## Defect formation energy, maximum shift of a host atom and outward shift of the neighbours for germanium vacancies in crystals that contain germanium

Covered here: 11 germanium vacancies in crystals that contain germanium, each with its defect formation energy, maximum shift of a host atom and outward shift of the neighbours as calculated by PET-OMat-S in UPET 0.3.1.

```
crystal	crystal structure	defect	defect formation energy (eV)	max. shift of a host atom (Å)	mean outward shift of neighbours (Å)
Si5Ge6Sn	P3m1	Ge vacancy (site 4 of 6), cell of 35 atoms	2.795	2.1	-0.627
SiGeSn2	P3m1	Ge vacancy (next to 3 Si and 1 Sn), cell of 31 atoms	1.722	2.2	-0.521
SiGe	wurtzite	Ge vacancy, cell of 35 atoms	3.542	0.3	-0.301
Si2Ge3C	P3m1	Ge vacancy (next to 3 Ge and 1 Si), cell of 23 atoms	1.373	0.4	-0.299
SiGe5	R3	Ge vacancy (site 5 of 6), cell of 23 atoms	2.542	0.5	-0.259
Ti6Ni16Ge7	Fm-3m	Ge vacancy (site 2 of 2), cell of 28 atoms	2.301	0.1	-0.115
HfGe2	Cmcm	Ge vacancy (6-fold site), cell of 29 atoms	0.954	0.4	-0.097
K3AuGe4	Pmmn	Ge vacancy (site 2 of 2), cell of 31 atoms	1.344	0.4	-0.076
W2Mo2Si5Ge3	Pm	Ge vacancy (next to 2 Ge, 1 Mo, 3 Si and 4 W), cell of 23 atoms	1.413	0.2	-0.036
FeCo2Ge	Heusler	Ge vacancy, cell of 31 atoms	1.910	0.1	-0.025
GeO2	P4_2/mnm	Ge vacancy, cell of 23 atoms	10.979	0.1	0.073
```

Sorting by outward shift of the neighbours shows a tendency: the larger the outward shift of the neighbours, the smaller the maximum shift of a host atom, with some departures. The Ge vacancy in SiGe5 and the Ge vacancy in SiGe run against this tendency: the Ge vacancy in SiGe5 has the larger outward shift of the neighbours of the two (-0.259 Å against -0.301 Å), yet its maximum shift of a host atom is larger (0.5 Å against 0.3 Å). Each defect is neutral, and its energy assumes atoms exchanged with the pure elements.